The estimated Vickers hardness, maximum zone-centre phonon frequency without LO shift, elastic constant C12 and longitudinal speed of sound of crystals of space group I-4m2

The table below lists the estimated Vickers hardness, maximum zone-centre phonon frequency without LO shift, elastic constant C12 and longitudinal speed of sound of 8 crystals of space group I-4m2, all calculated with PET-OMAD-S in UPET.

| crystal | estimated Vickers hardness (GPa) | max. phonon at Γ, no LO shift (cm⁻¹) | C12 (GPa) | longitudinal speed of sound (km/s) |
|---|---|---|---|---|
| Al2InAsN2 | 6.8 | 536.6 | 82.04 | 6.077 |
| GaIn2N3 | 9.3 | 599.6 | 64.05 | 5.804 |
| GeSn3C2 | 7.0 | 545.7 | 61.16 | 4.896 |
| Si5Ge3C2 | 9.5 | 612.5 | 55.12 | 7.056 |
| AlIn2SbP2 | 3.3 | 381.7 | 37.65 | 4.395 |
| GaIn4P5 | 4.9 | 338.1 | 31.51 | 4.875 |
| AlIn2As2P | 4.4 | 348.5 | 27.73 | 4.593 |
| In3SbAs2 | 3.3 | 202.2 | 22.99 | 3.702 |

The maximum zone-centre phonon frequency without LO shift ranges from 202.2 cm⁻¹ for In3SbAs2 up to 612.5 cm⁻¹ for Si5Ge3C2. The maximum zone-centre phonon frequency without LO shift and the estimated Vickers hardness tend to rise together: a higher maximum zone-centre phonon frequency without LO shift mostly goes with a higher estimated Vickers hardness.

One case running against this is AlIn2SbP2, whose maximum zone-centre phonon frequency without LO shift (381.7 cm⁻¹) exceeds that of GaIn4P5 (338.1 cm⁻¹) while its estimated Vickers hardness (3.3 GPa) is lower than that of GaIn4P5 (4.9 GPa). Of the crystals in the table, 3 contain phosphorus. Their maximum zone-centre phonon frequency without LO shift averages 356.1 cm⁻¹, against 499.3 cm⁻¹ for the others.